# Outward shift of the neighbours, maximum shift of a host atom and defect formation energy for silicon vacancies

11 silicon vacancies are listed below with their outward shift of the neighbours, maximum shift of a host atom and defect formation energy. All values were calculated with PBEsol in GPAW 26.7.0.

<table>
<tr><th>crystal</th><th>crystal structure</th><th>defect</th><th>mean outward shift of neighbours (Å)</th><th>max. shift of a host atom (Å)</th><th>defect formation energy (eV)</th></tr>
<tr><td>Si4Ge7Sn</td><td>P3m1</td><td>Si vacancy (site 4 of 4), cell of 35 atoms</td><td>-0.4</td><td>0.826</td><td>2.219</td></tr>
<tr><td>SiPbC2</td><td>P3m1</td><td>Si vacancy (site 2 of 3), cell of 35 atoms</td><td>0.4</td><td>0.641</td><td>6.253</td></tr>
<tr><td>Si4Ge</td><td>R3m</td><td>Si vacancy (site 5 of 8), cell of 29 atoms</td><td>-0.3</td><td>0.616</td><td>3.447</td></tr>
<tr><td>Si2GeC</td><td>Cm</td><td>Si vacancy (site 6 of 6), cell of 23 atoms</td><td>0.3</td><td>0.554</td><td>1.550</td></tr>
<tr><td>Si5Ge2C</td><td>Pmm2</td><td>Si vacancy (site 3 of 3), cell of 31 atoms</td><td>-0.2</td><td>0.498</td><td>2.322</td></tr>
<tr><td>Si14GeC</td><td>P3m1</td><td>Si vacancy (site 6 of 14), cell of 47 atoms</td><td>0.2</td><td>0.338</td><td>3.361</td></tr>
<tr><td>Si5Ge3</td><td>P3m1</td><td>Si vacancy (site 3 of 5), cell of 31 atoms</td><td>-0.1</td><td>0.290</td><td>2.407</td></tr>
<tr><td>NaAlSi2O6</td><td>C2/c</td><td>Si vacancy, cell of 39 atoms</td><td>0.0</td><td>0.277</td><td>15.183</td></tr>
<tr><td>W3MoSi6Ge2</td><td>Pm</td><td>Si vacancy (next to 2 Ge, 3 Si and 5 W), cell of 23 atoms</td><td>0.0</td><td>0.153</td><td>2.702</td></tr>
<tr><td>W3MoSi7Ge</td><td>Pmm2</td><td>Si vacancy (site 4 of 5), cell of 23 atoms</td><td>0.0</td><td>0.138</td><td>2.927</td></tr>
<tr><td>FeSiAs</td><td>half-Heusler</td><td>Si vacancy, cell of 23 atoms</td><td>0.0</td><td>0.049</td><td>1.296</td></tr>
</table>

Range of the maximum shift of a host atom: from 0.049 Å for the Si vacancy in FeSiAs to 0.826 Å for the Si vacancy in Si4Ge7Sn. Across these crystals, the outward shift of the neighbours does not follow the maximum shift of a host atom in any clear way.

Conventions: neutral defects, energies relative to the pure elements for exchanged atoms.